Below are 20 films with (110) faces with their maximum atomic spin moment and work function, calculated with PBEsol using VASP.

```
crystal,crystal structure,film,max. spin moment of an atom (μB),work function (eV)
Ti2W3(110),–,"11 Å, Ti at the surface",0.2,4.509
Ti2AlCo3(110),–,"12 Å, Al at the surface",0.3,4.809
Al2CoAg(110),P4/mmm,6.0 Å,0.4,4.780
TiCo(110),CsCl type,12.5 Å,0.7,4.178
V3CoRu2(110),–,"13 Å, Co at the surface",1.0,4.347
AlCo2Pt(110),–,"8 Å, Pt at the surface",1.4,5.342
CoCu3(110),Pmmm,8.1 Å,1.6,4.982
FeB(110),I4_1/amd,5.1 Å,1.9,5.319
CoCuPt2(110),Pmmm,6.5 Å,2.0,5.289
Fe(110),bcc,13.8 Å,2.5,4.922
FeNiB(110),Fmmm,3.6 Å,2.6,4.627
TiMnRhGe(110),–,"13 Å, Ge at the surface",2.6,4.471
Al2Fe3Co5(110),–,"10 Å, Al at the surface",2.7,4.779
Fe3Ni2(110),–,"8 Å, Fe at the surface",2.8,4.478
FeCu(110),P4/mmm,7.0 Å,2.8,4.565
FeCoPd(110),I4mm,7.8 Å,3.0,4.789
MnCo2Ni2CuPt2(110),–,"8 Å, Cu at the surface",3.2,5.138
TiMnCo2(110),–,"8 Å, Mn at the surface",3.5,4.557
MnCoNiPd(110),–,"8 Å, Co at the surface",3.5,4.823
LiMnPd2(110),Heusler,4.3 Å,4.0,4.224
```

By maximum atomic spin moment, LiMnPd2(110) comes out on top with 4.0 μB and Ti2W3(110) at the bottom with 0.2 μB. In this set, the work function and the maximum atomic spin moment seem to vary independently of each other.